## Calculated elastic constant C33, elastic constant C13, transverse speed of sound and minimum optical phonon frequency for crystals that contain nickel

For each of 9 crystals that contain nickel, the following table gives the elastic constant C33, elastic constant C13, transverse speed of sound and minimum optical phonon frequency as calculated with SevenNet-l3i5 in SevenNet 0.13.0.

| crystal | structure | C33 (GPa) | C13 (GPa) | transverse speed of sound (km/s) | min. optical phonon at Γ (cm⁻¹) |
|---|---|---|---|---|---|
| Co2NiMoSi8 | R3m | 239 | 140 | 2.5 | 78 |
| FeNi2Pt | P-6m2 | 278 | 88 | 2.3 | 74 |
| CoNi6Pd | P4/mmm | 288 | 189 | 2.8 | 116 |
| Co3Ni2Ag | P-3m1 | 303 | 85 | 2.7 | 44 |
| Co3Ni3Pt2 | P4mm | 298 | 201 | 2.7 | 95 |
| CoNiCu3Pt | P4mm | 154 | 155 | 2.0 | 77 |
| Al3NiRu | I4mm | 193 | 117 | 2.6 | 104 |
| Ba2CoNiSe4 | P4mm | 76 | 24 | 1.7 | 29 |
| Ni2RuSi6 | I4/mmm | 206 | 170 | 2.3 | 111 |

- Crystals with a higher minimum optical phonon frequency tend to have a higher elastic constant C13 as well.
- One deviation concerns Al3NiRu and CoNiCu3Pt, where the minimum optical phonon frequency is higher for Al3NiRu (104 cm⁻¹, compared with 77 cm⁻¹ for CoNiCu3Pt) but the elastic constant C13 of Al3NiRu (117 GPa) is lower than that of CoNiCu3Pt (155 GPa).
- The lowest minimum optical phonon frequency is found for Ba2CoNiSe4 (29 cm⁻¹), the highest minimum optical phonon frequency for CoNi6Pd (116 cm⁻¹).